The following table holds calculated change in volume per atom and distance to the site's neighbours for 13 point defects in crystals that contain silver. The unnamed code was used with PBE for all of them.

| crystal | crystal structure | defect | change in volume (%) | mean distance to neighbours (Å) |
|---|---|---|---|---|
| Ag6SnSb | Pmm2 | In-doped, cell of 32 atoms | −0.3 | 3.0145 |
| NiAgO2 | R-3m | 25% Ge | 2.3 | 1.9383 |
| Ag | fcc | Zn-doped, cell of 27 atoms | −0.5 | 2.9067 |
| AgI | zinc blende | Na-doped, cell of 32 atoms | 1.4 | 3.0615 |
| Zn2InAgSe4 | Cm | Sn-doped, cell of 32 atoms | 0.7 | 2.7229 |
| AgSbO3 | Fd-3m | P-doped, cell of 40 atoms | −4.2 | 1.7517 |
| Ag3Br2Cl | P-3m1 | Hg-doped, cell of 24 atoms | 1.8 | 3.0284 |
| CuAgSn | I4/mmm | 10% Au | 1.4 | 2.8970 |
| GaInAg2O4 | P-6m2 | 4.17% N | 0.1 | 2.0347 |
| LiAgO | P-42m | Pd-doped, cell of 24 atoms | 1.8 | 2.0384 |
| AlCu2Ag | Cmmm | Co-doped, cell of 32 atoms | −0.4 | 2.7000 |
| Ag2F | CdI2 type | 25% H | −0.8 | 2.5361 |
| Ag3SbS3 | R3c | As-doped, cell of 42 atoms | −0.7 | 2.3137 |

No crystal in the table has a distance to the site's neighbours above that of Na-doped AgI, which is 3.0615 Å. No crystal has one below that of P-doped AgSbO3, which is 1.7517 Å. For these crystals, knowing the change in volume per atom does not help to guess the distance to the site's neighbours.